Below are 7 crystals of space group I4/m that contain tellurium with their formation energy, effective hole mass and minimum direct gap. All values were calculated in GPAW 26.7.0 at the PBEsol level.

```
crystal    formation energy (eV/atom)  hole mass (mₑ)  minimum direct gap (eV)
Mg5TeSe4                      −1.1563             0.3                     1.65
In2Te5                        −0.1979             0.3                     0.83
Sr2PdTeO6                     −1.8185             1.3                     1.16
Mg5TeS4                       −1.3065             0.8                     2.16
B2Te5                          0.1998             0.3                     0.90
Ba5TeSe4                      −1.9765             0.4                     1.78
Ca5TeSe4                      −1.9425             0.4                     2.28
```

In crystals whose minimum direct gap is larger, the formation energy is mostly lower. Compare Mg5TeSe4 with Sr2PdTeO6: Mg5TeSe4 has the larger minimum direct gap (1.65 eV against 1.16 eV) but the higher formation energy (−1.1563 eV/atom against −1.8185 eV/atom).